Calculations with r2SCAN in VASP were performed for 11 point defects in crystals that contain cadmium, and the resulting outward shift of the neighbours and gap between filled and empty levels are collected in the table below.

| crystal | crystal structure | defect | mean outward shift of neighbours (Å) | gap between filled and empty levels (eV) |
|---|---|---|---|---|
| CdHg3Te4 | P-43m | Cd vacancy, cell of 31 atoms | −0.26 | 0.000 |
| CdGeAs2 | I-42d | As-on-Cd antisite, cell of 32 atoms | −0.03 | 0.000 |
| CdPb4Te4S | R3m | Te-on-Pb antisite (site 2 of 4), cell of 30 atoms | −0.01 | 0.634 |
| ZnCd2Hg3Te6 | P3m1 | Cd-on-Hg antisite (site 2 of 3), cell of 36 atoms | −0.01 | 0.206 |
| Cd2HgS3 | P3m1 | Hg-on-Cd antisite (site 2 of 2), cell of 24 atoms | 0.02 | 0.637 |
| Cd4TeSeS2 | Pm | Te-on-Cd antisite (next to 1 S, 1 Se and 2 Te), cell of 32 atoms | 0.08 | 0.000 |
| CdPb3Se3S | R3m | Pb-on-Cd antisite, cell of 32 atoms | 0.13 | 0.552 |
| ZnCd2HgTe4 | P3m1 | Cd-on-Zn antisite, cell of 32 atoms | 0.13 | 0.648 |
| Cd2TeSe | R3m | Te-on-Se antisite, cell of 28 atoms | 0.14 | 0.756 |
| ZnCdO2 | P3m1 | Cd-on-Zn antisite (site 2 of 2), cell of 32 atoms | 0.17 | 0.202 |
| Mg4ZnCdO6 | P2/m | Mg vacancy (site 2 of 2), cell of 23 atoms | 0.17 | 0.000 |

Within this table, the gap between filled and empty levels gives no clear indication of the outward shift of the neighbours. Although the gap between filled and empty levels of the Cd-on-Hg antisite in ZnCd2Hg3Te6 (0.206 eV) is close to that of the Cd-on-Zn antisite in ZnCdO2 (0.202 eV), their outward shift of the neighbours differs clearly: −0.01 Å against 0.17 Å. Taken together, the 4 crystals that contain mercury give a mean outward shift of the neighbours of −0.03 Å, the remaining ones a mean of 0.09 Å.